Calculated data: surface energy and mean nearest-neighbour distance of 11 films that contain copper. Method: MACE-MPA-0. Program: MACE.

| crystal | crystal structure | film | surface energy (J/m²) | mean nearest-neighbour distance (Å) |
|---|---|---|---|---|
| CuCl(10-10) | wurtzite | 10.0 Å | -0.11 | 2.2893 |
| NiCuTeSe(11-20) | R3m | 3.7 Å | 0.18 | 2.3828 |
| NiCuSe2S2(110) | P2/m | 11.6 Å | 0.20 | 2.2915 |
| NiCuAgSn(010) | P2_1/m | 8.6 Å | 0.83 | 2.6240 |
| CoCuAg(010) | P2_1/m | 6.7 Å | 1.12 | 2.4494 |
| Co2Cu(001) | P2/m | 12.1 Å | 1.55 | 2.4369 |
| Cu4Pt(001) | Immm | 19.7 Å | 1.62 | 2.5505 |
| CoNi2Cu3(110) | Pmmm | 4.1 Å | 1.64 | 2.4533 |
| AlNiCu(010) | Cm | 4.1 Å | 1.68 | 2.4517 |
| Cu2Pt(010) | P2_1/m | 4.0 Å | 1.69 | 2.5275 |
| TaCu(11-20) | R-3m | 8.4 Å | 1.83 | 2.6414 |

The mean nearest-neighbour distance of TaCu(11-20) is 2.6414 Å, the largest here. The mean nearest-neighbour distance of CuCl(10-10) is 2.2893 Å, the smallest here. The surface energy follows the mean nearest-neighbour distance in most cases. A larger mean nearest-neighbour distance tends to mean a higher surface energy. NiCuAgSn(010) goes against this: its mean nearest-neighbour distance is larger than that of AlNiCu(010) (2.6240 Å against 2.4517 Å), yet its surface energy is lower (0.83 J/m² against 1.68 J/m²).